Films that contain silicon: mean nearest-neighbour distance and surface energy

For 13 films that contain silicon, we calculated the mean nearest-neighbour distance and surface energy with MACE-MPA-0 in MACE 0.3.16, and the results are gathered in the table below.

```
crystal          crystal structure    film  mean nearest-neighbour distance (Å)  surface energy (J/m²)
CoNiMoSi6(100)                I4mm   7.3 Å                                2.302                    1.4
CaSi(001)                     Cmcm   3.9 Å                                2.636                    0.7
Si2N2O(010)                 Cmc2_1  11.0 Å                                1.659                    2.0
NiRuSi2(001)                  P2_1  13.7 Å                                2.367                    1.6
SiGeO4(100)                P-42_1m   4.4 Å                                1.679                    0.3
WSiGe(100)                    Cmmm   7.0 Å                                2.609                    1.5
Pd2Si(10-10)                 P-62m  22.6 Å                                2.460                    1.4
TiVSi4(010)                   Amm2   5.1 Å                                2.463                    1.9
TiNiSi(110)           half-Heusler   9.8 Å                                2.349                    2.0
CoAuSiGe(100)               Pmn2_1   3.6 Å                                2.299                    0.8
Si3Ge5C2(11-20)                R3m   7.2 Å                                2.111                    0.6
TaNbSi(11-20)                 P3m1   6.7 Å                                2.541                    1.1
WMoSi4(100)                   C2/m   4.1 Å                                2.539                    2.1
```

Knowing the surface energy of a crystal here tells us little about its mean nearest-neighbour distance. For the mean nearest-neighbour distance, the two extremes are CaSi(001), at 2.636 Å, and Si2N2O(010), at 1.659 Å.